Calculated formation energy, maximum atomic spin moment and volume per atom of crystals of space group Fd-3m

We calculated the formation energy, maximum atomic spin moment and volume per atom of 8 crystals of space group Fd-3m with PBE+U, using VASP, and collect the results in the table below. The mean atomic mass is included for reference and is fixed by the formula, independent of the calculations.

| crystal | formation energy (eV/atom) | max. spin moment of an atom (μB) | volume per atom (Å³) | mean atomic mass (u) |
|---|---|---|---|---|
| Mg2Ni2OF6 | -2.732 | 1.83 | 11.20 | 26.9 |
| Mn2Co2OF6 | -2.386 | 4.69 | 12.24 | 32.5 |
| Cd2Fe2OF6 | -2.350 | 3.78 | 13.40 | 42.4 |
| Cd2Ni2OF6 | -2.241 | 1.83 | 12.70 | 42.9 |
| Gd2Ti2O7 | -3.724 | 6.84 | 12.29 | 47.5 |
| Ta2Co2O6F | -2.430 | 2.74 | 11.68 | 54.1 |
| Gd2Zr2O7 | -3.905 | 6.84 | 13.70 | 55.4 |
| Gd2Hf2O7 | -3.988 | 6.84 | 13.51 | 71.2 |

- The mean maximum atomic spin moment is 6.84 μB among the 3 crystals that contain gadolinium and 2.97 μB among the remaining ones.
- In general, the formation energy decreases as the maximum atomic spin moment increases, so that a larger maximum atomic spin moment mostly goes with a lower formation energy.
- For Cd2Fe2OF6 and Mg2Ni2OF6 the trend is reversed: Cd2Fe2OF6 has the larger maximum atomic spin moment of the two (3.78 μB against 1.83 μB), while its formation energy is higher (-2.350 eV/atom against -2.732 eV/atom).